Calculated maximum atomic spin moment and change in volume per atom for point defects in crystals that contain silicon

For 19 point defects in crystals that contain silicon, the table reports the maximum atomic spin moment and change in volume per atom. These are calculated values: VASP was used with r2SCAN throughout.

| crystal | crystal structure | defect | max. spin moment of an atom (μB) | change in volume (%) |
|---|---|---|---|---|
| SiGe | zinc blende | Mn-doped, cell of 32 atoms | 3.71 | 0.7 |
| MnCo2Si | Heusler | Ga-doped, cell of 32 atoms | 3.17 | 0.5 |
| Hf2SiGeO8 | I-4 | Nb-doped, cell of 24 atoms | 0.80 | −0.6 |
| Si3Ge2SnN8 | C2 | In-doped, cell of 28 atoms | 0.40 | 4.7 |
| Al2SiO5 | Pnma | P-doped, cell of 32 atoms | 0.38 | 5.1 |
| Mg4SiSnO8 | F-43m | 6.25% P | 0.37 | 6.0 |
| SiO2 | P3_221 | F-doped, cell of 27 atoms | 0.29 | 5.6 |
| HfTi2Si3C6 | P31m | 16.7% B | 0.27 | 2.5 |
| SiGe3O8 | P2 | In-doped, cell of 24 atoms | 0.24 | 5.3 |
| Si2Ge3SnN8 | Pm | In-doped, cell of 28 atoms | 0.24 | 3.3 |
| Si5GeN8 | Pm | In-doped, cell of 28 atoms | 0.23 | 4.9 |
| Mg3ZnSi4N8 | P1 | 6.25% O | 0.23 | 1.3 |
| Si3Ge3N8 | R3 | Bi-doped, cell of 28 atoms | 0.23 | 4.9 |
| SiGe2Sn3N8 | Pm | 6.25% S | 0.19 | 4.5 |
| ScInSi2O7 | C2 | Cd-doped, cell of 44 atoms | 0.16 | 0.9 |
| Si2SnN4 | Pm | Ga-doped, cell of 28 atoms | 0.11 | 1.8 |
| BaSi2 | Pnma | Cu-doped, cell of 24 atoms | 0.07 | −0.9 |
| LaNbSi2O8 | I-4m2 | In-doped, cell of 48 atoms | 0.06 | 2.6 |
| HfSiC2 | R3m | Sb-doped, +2.25% biaxial strain in the (0001) plane, cell of 28 atoms | 0.06 | 1.2 |

The change in volume per atom does not follow the maximum atomic spin moment in any clear way here.